Computed electron affinity, band gap and ionisation energy of films that contain lithium

The table lists electron affinity, band gap and ionisation energy for 8 films that contain lithium. We compute every value with SCAN, running VASP. Before these calculations, we relax the crystal structures with a different method, PBE.

```
crystal         crystal structure                     film  electron affinity (eV)  band gap (eV)  ionisation energy (eV)
Li2ScBiS4(010)               C2/m                    7.6 Å                     3.3            2.6                   5.875
Li2AgSb(100)                 Cmcm                    4.0 Å                     2.7            0.3                   3.055
Li2PdH4(101)               I4/mmm                   11.0 Å                     3.6            2.1                   5.718
Na2Li4Te3(111)                  –  11 Å, Na at the surface                     0.8            2.1                   2.888
Li4Cu2Te3(111)                  –  11 Å, Cu at the surface                     4.0            1.1                   5.138
LiZnSb(10-10)              P6_3mc                    7.7 Å                     3.8            0.4                   4.207
CsLiBr2(100)               P4/nmm                   15.7 Å                     1.4            4.9                   6.263
LiBeAs(100)                P4/nmm                    9.4 Å                     3.0            1.4                   4.431
```

When the ionisation energy goes up, the band gap mostly goes up with it. Compare Li4Cu2Te3(111) with Na2Li4Te3(111). With 5.138 eV against 2.888 eV, Li4Cu2Te3(111) has the higher ionisation energy, yet its band gap of 1.1 eV comes out smaller than the 2.1 eV we find for Na2Li4Te3(111). The ionisation energy runs from 2.888 eV for Na2Li4Te3(111) up to 6.263 eV for CsLiBr2(100).